## Computed volume per atom and elastic constant C11 for crystals that contain selenium

For 15 crystals that contain selenium, the volume per atom and elastic constant C11 have been calculated with MACE-MPA-0, using MACE 0.3.16. The results are collected in the table below.

| crystal | volume per atom (Å³) | C11 (GPa) |
|---|---|---|
| Ba3Te2Se (P-6m2) | 42.0 | 51.34 |
| Rb2SeBr6 (Fm-3m) | 35.9 | 15.55 |
| CaIn2Se4 (I-42m) | 32.9 | 35.75 |
| Ge3Sn2Te4Se (R3m) | 29.5 | 63.81 |
| GaCd2AgSe4 (I-42m) | 28.0 | 55.39 |
| HgSn3Se4 (R-3m) | 26.7 | 60.06 |
| GaAgSe2 (I-42d) | 25.8 | 63.93 |
| MgZnSe2 (P6_3mc) | 25.5 | 80.73 |
| Sc2GaInSe6 (R3) | 24.4 | 89.17 |
| YInSeO (R3m) | 23.5 | 102.04 |
| SrZrSeO2 (P4/mmm) | 19.5 | 229.51 |
| NiSnSe (P2_13) | 18.9 | 140.65 |
| Fe5CuSe6 (R-3) | 16.2 | 99.65 |
| ZnAlSeN (R3m) | 15.7 | 146.05 |
| Ni2SeS (R-3m) | 14.3 | 176.27 |

The values of volume per atom are bounded by those of Ba3Te2Se and Ni2SeS, at 42.0 Å³ and 14.3 Å³ respectively. On the whole, elastic constant C11 and volume per atom move in opposite directions across the table, although individual crystals depart from this. The comparison of SrZrSeO2 with Fe5CuSe6 runs against this tendency. Although the elastic constant C11 of SrZrSeO2 is higher, at 229.51 GPa compared with 99.65 GPa, its volume per atom of 19.5 Å³ is larger than the 16.2 Å³ of Fe5CuSe6.